Calculated minimum direct gap and electronic permittivity of crystals that contain aluminium

The table below lists the minimum direct gap and electronic permittivity of 17 crystals that contain aluminium, as calculated with r2SCAN in the unnamed plane-wave code. The calculations use structures that had previously been relaxed with PBEsol. The mean atomic mass follows from the formula of each crystal and is not among the calculated results.

| crystal | minimum direct gap (eV) | electronic relative permittivity | mean atomic mass (u) |
|---|---|---|---|
| LiAlO2 (R-3m) | 7.500 | 2.918 | 16.48 |
| Al2O3 (R-3) | 6.800 | 2.974 | 20.39 |
| Al2GaInN4 (I-4) | 2.548 | 5.185 | 36.82 |
| ScAl2Ga3N6 (P3m1) | 3.118 | 5.200 | 32.68 |
| AlInO3 (P6_3/mmc) | 3.305 | 3.636 | 37.96 |
| AlB2N3 (P3m1) | 5.438 | 4.639 | 15.10 |
| Al2GaN3 (Cmc2_1) | 3.900 | 4.567 | 27.62 |
| GaAlP2 (Pmc2_1) | 1.926 | 8.279 | 39.66 |
| GaAlAs2 (Pmc2_1) | 1.500 | 9.502 | 61.64 |
| GaAlN2 (Pmc2_1) | 3.544 | 4.760 | 31.18 |
| AlCuO2 (R-3m) | 2.869 | 5.229 | 30.63 |
| AlBiS3 (R3c) | 2.160 | 9.253 | 66.43 |
| AlSb (zinc blende) | 2.123 | 10.142 | 74.37 |
| AlCuSe2 (R-3m) | 2.126 | 6.919 | 62.12 |
| GaAlN2 (P3m1) | 3.214 | 4.767 | 31.18 |
| YAlGaN3 (P3m1) | 2.249 | 5.930 | 37.94 |
| AlP (wurtzite) | 2.924 | 7.376 | 28.98 |

By and large, the minimum direct gap falls as the electronic permittivity rises in this table, so that a higher electronic permittivity usually means a smaller minimum direct gap. Compare AlB2N3 with AlInO3. The electronic permittivity of AlB2N3 is 4.639, that of AlInO3 3.636, and yet the minimum direct gap of AlB2N3 (5.438 eV) is larger than that of AlInO3 (3.305 eV).

Likewise, AlP and Al2GaInN4 do not follow the pattern. The electronic permittivity of AlP is higher than that of Al2GaInN4 (7.376 and 5.185 respectively), whereas its minimum direct gap is larger (2.924 eV against 2.548 eV). The highest electronic permittivity in the table belongs to AlSb, at 10.142, and the lowest to LiAlO2, at 2.918. Dividing the table into the 4 crystals that contain oxygen and those that do not gives mean electronic permittivity values of 3.689 and 6.655 respectively.